Work function and density of states near the Fermi level of films that contain phosphorus

This table holds 15 films that contain phosphorus. The work function and density of states near the Fermi level shown for each were calculated with PBEsol in VASP.

| crystal | crystal structure | film | work function (eV) | DOS within 0.2 eV of the Fermi level (states/eV per atom) |
|---|---|---|---|---|
| ThAgPO(100) | – | 8 Å, Th at the surface | 3.28 | 0.13 |
| HfCu2P2(0001) | P-3m1 | 18.2 Å | 4.54 | 0.15 |
| ScP(11-20) | P6_3/mmc | 9.2 Å | 4.24 | 0.29 |
| Ni6Ge2P(10-10) | P-62m | 21.2 Å | 4.85 | 0.33 |
| MgNi2P(100) | Pnma | 6.4 Å | 3.59 | 0.38 |
| Os3Sb4P2(100) | – | 9 Å, P at the surface | 5.02 | 0.55 |
| CoP(100) | Pnma | 10.0 Å | 5.18 | 0.58 |
| Ta2BP(11-20) | R-3m | 5.0 Å | 4.58 | 0.60 |
| TaWMoP3(11-20) | P3m1 | 9.7 Å | 4.47 | 0.67 |
| ScMnNi2P2(010) | Pmc2_1 | 13.7 Å | 3.14 | 0.69 |
| Nb2AsP(100) | Imm2 | 8.4 Å | 4.65 | 0.70 |
| WP(11-20) | WC type | 9.6 Å | 4.79 | 0.72 |
| Ba2P(10-11) | R-3m | 3.9 Å | 2.47 | 0.77 |
| Nb2MnCrP2(100) | Pmn2_1 | 7.0 Å | 4.29 | 0.91 |
| VP(10-10) | NiAs type | 5.3 Å | 4.92 | 0.97 |

Of all entries, VP(10-10) has the highest density of states near the Fermi level, at 0.97 states/eV per atom, and ThAgPO(100) the lowest, at 0.13 states/eV per atom. The density of states near the Fermi level and work function columns show no clear relation to each other. With density of states near the Fermi level values of 0.69 states/eV per atom and 0.70 states/eV per atom, ScMnNi2P2(010) and Nb2AsP(100) are hard to tell apart by density of states near the Fermi level. Their work function separates them clearly, 3.14 eV against 4.65 eV.